**Crystals of space group Amm2 that contain tin: calculated densities of states near the Fermi level**

Here we compare 11 crystals of space group Amm2 that contain tin in terms of their densities of states near the Fermi level. The values were computed with PBEsol, using GPAW. All structures were first relaxed with PBE and then used as they were. The mean atomic mass is not a result of the calculations. It follows directly from the chemical formula.

| crystal | DOS within 0.2 eV of the Fermi level (states/eV per atom) | mean atomic mass (u) |
|---|---|---|
| Ti5NiGeSn | 1.061 | 61.2 |
| Mn5NiGeSn | 0.864 | 65.6 |
| Fe5NiGeSn | 0.699 | 66.2 |
| Ni3Cu3Sn2 | 0.548 | 75.5 |
| Ni2Cu3AgSn2 | 0.466 | 81.7 |
| SiGe4Sn3 | 0.091 | 84.3 |
| Y2GaSn2As | 0.421 | 93.3 |
| Mn3CuAu2Sn2 | 0.749 | 107.5 |
| Cu2AuSn | 0.291 | 110.7 |
| Zn3AlPt3Sn | 0.304 | 115.9 |
| Zn3TlPt3Sn | 0.283 | 138.1 |

In this set, no crystal exceeds Ti5NiGeSn in density of states near the Fermi level (1.061 states/eV per atom), and none falls below SiGe4Sn3 (0.091 states/eV per atom). On the whole, the density of states near the Fermi level is lower in crystals whose mean atomic mass is higher, although not in every case.

Compare Mn3CuAu2Sn2 with Ni2Cu3AgSn2. Although Mn3CuAu2Sn2 has the higher mean atomic mass (107.5 u versus 81.7 u), its density of states near the Fermi level of 0.749 states/eV per atom is higher than that of Ni2Cu3AgSn2, which is 0.466 states/eV per atom. Likewise, Zn3AlPt3Sn and SiGe4Sn3 do not follow the general pattern: the mean atomic mass is higher for Zn3AlPt3Sn (115.9 u) than for SiGe4Sn3 (84.3 u), while the density of states near the Fermi level is higher for Zn3AlPt3Sn (0.304 states/eV per atom) than for SiGe4Sn3 (0.091 states/eV per atom).